For 6 crystals that contain lead, the volume per atom and minimum direct gap were computed at the PBEsol level with SIESTA. The table gives the results.

```
crystal,volume per atom (Å³),minimum direct gap (eV)
Sr2ZrPbO6 (P4/mmm),14.72,1.80
Pb6Te5Se (P2/m),33.02,0.53
SnPb3Te4 (P4/mmm),33.43,0.33
Zn4PbSeS4 (R3m),22.66,1.30
ZnPbS2 (Cm),23.40,1.55
ZnHg2PbSe4 (R3m),30.01,0.31
```

SnPb3Te4 reaches the largest volume per atom in the table (33.43 Å³), while Sr2ZrPbO6 has the smallest (14.72 Å³). Crystals with a larger volume per atom mostly have a smaller minimum direct gap. Compare Pb6Te5Se and ZnHg2PbSe4: the volume per atom is 33.02 Å³ for Pb6Te5Se and 30.01 Å³ for ZnHg2PbSe4, while the minimum direct gap is 0.53 eV and 0.31 eV. Against the tendency, the minimum direct gap of Pb6Te5Se is larger.